# Point defects in crystals that contain tin: maximum atomic spin moment and distance to the site's neighbours

For each of 6 point defects in crystals that contain tin the table gives maximum atomic spin moment and distance to the site's neighbours from r2SCAN calculations run in VASP.

| crystal | crystal structure | defect | max. spin moment of an atom (μB) | mean distance to neighbours (Å) |
|---|---|---|---|---|
| SnO2 | I4_1/amd | As-doped, cell of 30 atoms | 0.42 | 2.506 |
| HfSn3O8 | P2/m | 12.5% N | 0.62 | 2.122 |
| Ba3Ti2SnO9 | Cmm2 | 11.1% N | 0.58 | 2.077 |
| SnSiO4 | Cmmm | 6.25% N | 0.63 | 2.058 |
| SrSnO3 | R-3 | V-doped, cell of 30 atoms | 0.99 | 1.984 |
| SnSe2O6 | Pa-3 | Al-doped, cell of 36 atoms | 0.09 | 1.889 |

No pattern connecting distance to the site's neighbours and maximum atomic spin moment emerges from this table. The distance to the site's neighbours ranges from 1.889 Å for Al-doped SnSe2O6 to 2.506 Å for As-doped SnO2.